Calculated substitution energy and distance to the site's neighbours of fluorine-doped crystals

Calculations with SevenNet-l3i5+D3(BJ) in SevenNet 0.13.0 have now been completed for 14 fluorine-doped crystals, and the table presents the resulting substitution energy and distance to the site's neighbours.

\begin{tabular}{lrrrr}
\hline
crystal & crystal structure & defect & substitution energy (eV) & mean distance to neighbours (Å) \\
\hline
La2O3 & C2/m & F-doped, −1\% biaxial strain in the (11-20) plane, cell of 30 atoms & -0.3 & 2.794 \\
HgO & Pnma & F-doped, cell of 32 atoms & -0.9 & 2.275 \\
BaSr2Hf3O9 & P4/mmm & F-doped, cell of 30 atoms & 0.6 & 2.268 \\
MgZn3O4 & R-3m & F-doped, cell of 32 atoms & 0.5 & 2.267 \\
NaNbO3 & R3c & F-doped, cell of 30 atoms & -0.9 & 2.267 \\
Sr2ZrHfO6 & I4/m & F-doped, cell of 30 atoms & 0.8 & 2.242 \\
ZrTiPb2O6 & Pmm2 & F-doped, cell of 40 atoms & -0.7 & 2.241 \\
MgZnO2 & Pmmn & F-doped, −2\% biaxial strain in the (010) plane, cell of 32 atoms & 1.0 & 2.213 \\
SiSn3O8 & Cmmm & F-doped, cell of 24 atoms & 0.0 & 2.175 \\
GaInO3 & R32 & F-doped, cell of 40 atoms & -0.3 & 2.165 \\
BaTiO3 & Amm2 & F-doped, cell of 30 atoms & -0.7 & 2.149 \\
ZnSn3O4 & Pmm2 & F-doped, cell of 32 atoms & -0.6 & 2.128 \\
ZrHf2TiO8 & Pmm2 & F-doped, cell of 24 atoms & -0.4 & 2.030 \\
BN & wurtzite & F-doped, cell of 72 atoms & 0.9 & 1.835 \\
\hline
\end{tabular}

- The values of distance to the site's neighbours and substitution energy do not appear to be related in any systematic way here.
- Taking separately the 3 crystals that contain titanium, one obtains a mean substitution energy of −0.6 eV. The other crystals give a mean of 0.1 eV.
- F-doped Sr2ZrHfO6 and F-doped ZrTiPb2O6 show that a similar distance to the site's neighbours need not imply a similar substitution energy: their distances to the site's neighbours are 2.242 Å and 2.241 Å, their substitution energies 0.8 eV and −0.7 eV.

The energies listed are for neutral defects, the atoms being exchanged with the pure elements.